## Crystals that contain silicon compared by volume per atom, elastic constant C11, minimum optical phonon frequency and shear modulus

Here we compare 7 crystals that contain silicon by their volume per atom, elastic constant C11, minimum optical phonon frequency and shear modulus. All values come from calculations with SevenNet-0 in SevenNet.

| crystal | volume per atom (Å³) | C11 (GPa) | min. optical phonon at Γ (cm⁻¹) | shear modulus (GPa) |
|---|---|---|---|---|
| TaSi4Ge5 (I-4m2) | 22.326 | 112 | 27.5 | 16.26 |
| Si2Ge3Sn3 (P3m1) | 27.342 | 64 | 31.8 | 14.03 |
| Si7Sn (P-4m2) | 21.744 | 134 | 90.9 | 38.09 |
| MgZnSi2O6 (R3) | 9.192 | 396 | 145.5 | 87.60 |
| Ni3PtSi2 (P-3m1) | 11.938 | 274 | 88.8 | 14.81 |
| Si7SnC8 (P3m1) | 11.204 | 335 | 71.5 | 109.26 |
| TiPd3Si8 (Pm-3m) | 16.764 | 110 | −46.3 | 2.19 |

The shear modulus and the elastic constant C11 tend to rise together: a higher shear modulus usually comes with a higher elastic constant C11. TaSi4Ge5 runs against this tendency: its shear modulus is higher than that of Ni3PtSi2 (16.26 GPa against 14.81 GPa), yet its elastic constant C11 is lower (112 GPa against 274 GPa). Of all entries, Si7SnC8 has the highest shear modulus, at 109.26 GPa, and TiPd3Si8 the lowest shear modulus, at 2.19 GPa. Where the table gives a negative frequency, the mode is in fact imaginary. The structure then does not sit at a stable point in this form.